## Table of maximum shift of a host atom and outward shift of the neighbours for point defects in crystals that contain germanium

Each row is one of 11 point defects in crystals that contain germanium. The columns give the maximum shift of a host atom and outward shift of the neighbours. These are calculated values, obtained with GFN1-xTB in tblite 0.8.0.

| crystal | crystal structure | defect | max. shift of a host atom (Å) | mean outward shift of neighbours (Å) |
|---|---|---|---|---|
| Ge5Sn3 | P-43m | Sn-on-Ge antisite (next to 1 Ge and 3 Sn), cell of 32 atoms | 0.16 | 0.15 |
| SiGe4Sn | Cm | Sn-on-Ge antisite (site 8 of 8), cell of 36 atoms | 0.15 | 0.14 |
| SiGeSn | P3m1 | Ge-on-Si antisite (next to 3 Ge and 1 Sn), cell of 24 atoms | 0.06 | 0.03 |
| SiGe2Sn | R3m | Ge-on-Si antisite (site 2 of 2), cell of 32 atoms | 0.04 | 0.03 |
| Si6Ge5C | P3m1 | Ge-on-Si antisite (site 2 of 6), cell of 36 atoms | 0.04 | 0.03 |
| SiGe3 | C2/m | Si-on-Ge antisite (next to 4 Ge), +1% biaxial strain in the (11-20) plane, cell of 32 atoms | 0.03 | -0.03 |
| SiGe | P-6m2 | Si-on-Ge antisite (next to 3 Ge and 1 Si), cell of 32 atoms | 0.05 | -0.04 |
| Si3Ge4Sn | P-43m | Si-on-Ge antisite, cell of 32 atoms | 0.05 | -0.04 |
| Si2Ge | C2/m | Si-on-Ge antisite (next to 1 Ge and 3 Si), cell of 24 atoms | 0.05 | -0.05 |
| Si3Ge2SnC2 | P3m1 | Ge-on-Sn antisite, cell of 32 atoms | 0.19 | -0.17 |
| Ge11Sn5 | Pmm2 | Sn vacancy (site 2 of 3), cell of 31 atoms | 2.55 | -0.79 |

The maximum shift of a host atom does not follow the outward shift of the neighbours in any clear way in these data. Among these crystals, the outward shift of the neighbours of the Sn-on-Ge antisite in Ge5Sn3 is largest, at 0.15 Å. The outward shift of the neighbours of the Sn vacancy in Ge11Sn5 is smallest, at -0.79 Å.